**Volume per atom, density and minimum direct gap of crystals that contain germanium**

For 8 crystals that contain germanium, the table gives the volume per atom, density and minimum direct gap that rev-vdW-DF2 calculations in CP2K yield. Unlike the other columns, the mean atomic mass comes from the formula alone, not from the calculations.

```
crystal,volume per atom (Å³),mean atomic mass (u),density (g/cm³),minimum direct gap (eV)
GeO2 (Pbcn),9.59,34.9,6.0,1.207
SiGe3C4 (P3m1),16.61,36.8,3.7,1.355
GeBi3SbSe7 (P3m1),28.06,114.5,6.8,0.179
GeBi3SbTe7 (P3m1),33.95,142.9,7.0,0.363
GeBi3SbS7 (P3m1),25.06,87.1,5.8,0.485
Sc2GeTe2Se2 (Imm2),26.71,82.2,5.1,0.365
TiGeO4 (P2_1/c),10.23,30.7,5.0,1.407
SiGe (P3m1),22.02,50.4,3.8,0.467
```

The minimum direct gap ranges from 0.179 eV for GeBi3SbSe7 to 1.407 eV for TiGeO4. As a rule, the minimum direct gap is smaller where the volume per atom is larger. The tendency does not hold for SiGe3C4 and GeO2. Although SiGe3C4 has a larger volume per atom (16.61 Å³ against 9.59 Å³), its minimum direct gap is larger than that of GeO2 (1.355 eV against 1.207 eV). Splitting the table, we find a mean minimum direct gap of 0.342 eV for the 3 crystals that contain antimony and of 0.960 eV for all others.